### Results for point defects in crystals that contain yttrium, change in volume per atom, distance to the site's neighbours and substitution energy

Here are change in volume per atom, distance to the site's neighbours and substitution energy for 10 point defects in crystals that contain yttrium. Every value was calculated with PET-OMat-S, using UPET.

| crystal | crystal structure | defect | change in volume (%) | mean distance to neighbours (Å) | substitution energy (eV) |
|---|---|---|---|---|---|
| YTaW4 | F-43m | Nb-doped, cell of 24 atoms | 0.1 | 3.219 | 0.02 |
| YMgAg | P-62m | Ga-doped, cell of 27 atoms | -0.5 | 3.018 | -0.71 |
| LaY3Se4 | Pm-3m | Sr-doped, cell of 32 atoms | 0.3 | 2.922 | 0.10 |
| YC2 | I4/mmm | La-doped, cell of 24 atoms | 2.7 | 2.724 | 0.39 |
| Y2O3 | P-3m1 | Cd-doped, cell of 45 atoms | 0.8 | 2.553 | 6.92 |
| Y3Sc4N7 | R3m | Sr-doped, cell of 42 atoms | 1.2 | 2.533 | 3.57 |
| YTaO4 | P2/c | Lu-doped, cell of 24 atoms | -0.8 | 2.370 | -0.06 |
| YNbO4 | P2/c | Lu-doped, cell of 24 atoms | -1.2 | 2.345 | -0.04 |
| Y2ScGaN4 | R3m | Sn-doped, cell of 32 atoms | 1.4 | 2.277 | 0.63 |
| YScInN3 | Imm2 | Ti-doped, cell of 54 atoms | -0.9 | 2.246 | -3.73 |

La-doped YC2 has the largest change in volume per atom here (2.7 %), and Lu-doped YNbO4 the smallest (-1.2 %). Crystals with a larger change in volume per atom mostly have a higher substitution energy as well, though not in every case. Not every crystal follows the trend. For La-doped YC2 the change in volume per atom is 2.7 %, larger than the 0.8 % of Cd-doped Y2O3, and still its substitution energy (0.39 eV) is lower than that of Cd-doped Y2O3 (6.92 eV). The defects are neutral, and their energies are for atoms exchanged with the pure elements.